**Crystals of space group Cc compared by bulk modulus and estimated Vickers hardness**

Below you will find 8 crystals of space group Cc, each with its bulk modulus and estimated Vickers hardness. These numbers were calculated, not measured: the method is GFN1-xTB, and the program is tblite.

<table>
<tr><th>crystal</th><th>bulk modulus (GPa)</th><th>estimated Vickers hardness (GPa)</th></tr>
<tr><td>Al3AsP2</td><td>69.5</td><td>5.3</td></tr>
<tr><td>Si2Ge3Sn</td><td>75.2</td><td>5.1</td></tr>
<tr><td>Ga2InAsP2</td><td>68.2</td><td>4.9</td></tr>
<tr><td>Al3As2P</td><td>68.6</td><td>4.8</td></tr>
<tr><td>AlGa2As3</td><td>58.6</td><td>4.5</td></tr>
<tr><td>Al2GaAs3</td><td>63.5</td><td>4.3</td></tr>
<tr><td>AlGaInAs3</td><td>53.7</td><td>3.3</td></tr>
<tr><td>In3AsP2</td><td>62.6</td><td>3.2</td></tr>
</table>

The estimated Vickers hardness runs from 3.2 GPa for In3AsP2 up to 5.3 GPa for Al3AsP2. As a general tendency, the bulk modulus is higher where the estimated Vickers hardness is higher. The trend is not followed by Al3AsP2 and Si2Ge3Sn. The estimated Vickers hardness of Al3AsP2 is higher (5.3 GPa, against 5.1 GPa for Si2Ge3Sn), while the bulk modulus of Al3AsP2, at 69.5 GPa, is lower than the 75.2 GPa of Si2Ge3Sn.